## Minimum direct gap and effective hole mass for crystals that contain titanium

This table holds calculated minimum direct gap and effective hole mass for 8 crystals that contain titanium. The method was r2SCAN, and the program was VASP.

| crystal | structure | minimum direct gap (eV) | hole mass (mₑ) |
|---|---|---|---|
| CaTiN2 | P3m1 | 2.3 | 0.706 |
| TiNiSn | half-Heusler | 1.3 | 0.856 |
| Ti2Pt2SiGe | R3m | 1.4 | 0.654 |
| LiTi2AlO6 | Pmm2 | 3.4 | 1.736 |
| LiTi2BiO6 | R3 | 3.2 | 2.077 |
| ZrTiSe4 | Pmmn | 0.5 | 0.256 |
| SrTiO3 | P6_3/mmc | 2.3 | 1.492 |
| TiSnS4 | P-4m2 | 0.6 | 0.618 |

A larger effective hole mass usually goes with a larger minimum direct gap in this table. The trend fails for TiNiSn against CaTiN2. Effective hole mass: 0.856 mₑ and 0.706 mₑ. Minimum direct gap: 1.3 eV and 2.3 eV. The minimum direct gap of TiNiSn is smaller despite the larger effective hole mass. The effective hole mass is largest for LiTi2BiO6 and smallest for ZrTiSe4. The two values are 2.077 mₑ and 0.256 mₑ.